For 16 crystals of two elements, the density and volume per atom were calculated with PBE+D4 using VASP, and the results are collected in the table below. No calculation was needed for the mean atomic mass, which is obtained from the formula.

| crystal | density (g/cm³) | volume per atom (Å³) | mean atomic mass (u) |
|---|---|---|---|
| RbCl (rock salt) | 2.8 | 36.2 | 60.46 |
| TaSi2 (P6_222) | 9.2 | 14.3 | 79.04 |
| GeSe (Pnma) | 5.6 | 22.5 | 75.80 |
| PtP (wurtzite) | 10.1 | 18.5 | 113.03 |
| TiS2 (CdI2 type) | 3.4 | 18.5 | 37.33 |
| AlN (rock salt) | 4.2 | 8.2 | 20.49 |
| WC (rock salt) | 15.7 | 10.3 | 97.93 |
| TiO2 (I4_1/amd) | 3.9 | 11.5 | 26.62 |
| ZrC (rock salt) | 6.7 | 12.9 | 51.62 |
| GaAs (Amm2) | 4.0 | 30.2 | 72.32 |
| NaF (rock salt) | 2.7 | 12.7 | 20.99 |
| SnO2 (Pa-3) | 7.4 | 11.3 | 50.24 |
| Cd2S (P3m1) | 5.7 | 25.0 | 85.63 |
| YSb (rock salt) | 6.1 | 28.8 | 105.33 |
| AlCl (rock salt) | 1.9 | 27.8 | 31.22 |
| CaS (rock salt) | 2.6 | 22.7 | 36.07 |

As the density becomes higher, the mean atomic mass mostly becomes higher too, with some exceptions. AlN and RbCl go against this tendency. The density is higher for AlN (4.2 g/cm³) than for RbCl (2.8 g/cm³), whereas the mean atomic mass of AlN, 20.49 u, is lower than that of RbCl, 60.46 u. Why is RbCl less dense than AlN despite its heavier atoms? Its atoms occupy more room, 36.2 Å³ per atom compared with 8.2 Å³, and density is the mean atomic mass divided by the volume per atom. At the top of the range for density is WC, with 15.7 g/cm³. At the bottom is AlCl, with 1.9 g/cm³.